Crystals that contain cobalt: calculated bulk modulus, shear modulus and maximum zone-centre phonon frequency without LO shift

This section collects the bulk modulus, shear modulus and maximum zone-centre phonon frequency without LO shift of 9 crystals that contain cobalt. Every value was obtained from PET-OMat-S calculations carried out in UPET.

| crystal | structure | bulk modulus (GPa) | shear modulus (GPa) | max. phonon at Γ, no LO shift (cm⁻¹) |
|---|---|---|---|---|
| Co3Pt2Re3 | Amm2 | 250.9 | 118.27 | 221 |
| AlCoNi | P3m1 | 150.3 | 71.17 | 349 |
| TiTaNbCo9 | P4mm | 208.4 | 107.62 | 274 |
| Co2PtSi6 | Immm | 166.7 | 46.85 | 396 |
| Co4NiSi10 | C2/m | 164.5 | 63.49 | 382 |
| AlCo3SnS2 | R-3m | 112.5 | 67.06 | 437 |
| CoIr2Ru3 | P-3m1 | 279.4 | 178.76 | 242 |
| FeCo2Pd2 | R3m | 174.6 | 27.34 | 253 |
| ZnCo4NiS8 | F-43m | 107.8 | 37.24 | 397 |

Among all entries, the highest maximum zone-centre phonon frequency without LO shift is found for AlCo3SnS2 and the lowest maximum zone-centre phonon frequency without LO shift for Co3Pt2Re3, with values of 437 cm⁻¹ and 221 cm⁻¹ respectively. On the whole, the maximum zone-centre phonon frequency without LO shift runs against the bulk modulus, with crystals of higher bulk modulus mostly showing a lower maximum zone-centre phonon frequency without LO shift. Comparing Co2PtSi6 with AlCoNi shows a departure from the tendency: Co2PtSi6 has the higher bulk modulus (166.7 GPa versus 150.3 GPa) but the higher maximum zone-centre phonon frequency without LO shift (396 cm⁻¹ versus 349 cm⁻¹). Taking the 3 crystals that contain nickel as one group, their mean maximum zone-centre phonon frequency without LO shift comes to 376 cm⁻¹, against 304 cm⁻¹ for all other crystals in the table.